A table of crystals that contain lithium with their Fermi velocity and density of states near the Fermi level

Let us work through a set of 6 crystals that contain lithium. Their Fermi velocity and density of states near the Fermi level were calculated with Elk 10.4.9 at the WC level and are listed below. The atomic positions and cell shapes were taken from a relaxation with PBE. The mean atomic mass listed here follows from the formula and does not depend on the calculations.

| crystal | structure | mean Fermi velocity (×10⁵ m/s) | mean atomic mass (u) | DOS within 0.2 eV of the Fermi level (states/eV per atom) |
|---|---|---|---|---|
| Li3In | Fm-3m | 8.4 | 33.9 | 0.402 |
| LiMg2Tl | Heusler | 7.4 | 65.0 | 0.304 |
| LiMg2Ga | Heusler | 6.8 | 31.3 | 0.276 |
| Li2CuGe | F-43m | 9.1 | 37.5 | 0.269 |
| Li2AuGe | F-43m | 9.5 | 70.9 | 0.266 |
| LiAu | CsCl type | 11.1 | 102.0 | 0.239 |

If we sort by density of states near the Fermi level, Li3In comes out on top with 0.402 states/eV per atom and LiAu ends up last with 0.239 states/eV per atom. Now compare Fermi velocity with density of states near the Fermi level. On the whole, the crystals with a higher Fermi velocity are the ones whose density of states near the Fermi level is lower. Compare Li3In and LiMg2Ga. Li3In has the higher Fermi velocity, 8.4 ×10⁵ m/s against 6.8 ×10⁵ m/s. But its density of states near the Fermi level, 0.402 states/eV per atom, is higher than the 0.276 states/eV per atom of LiMg2Ga.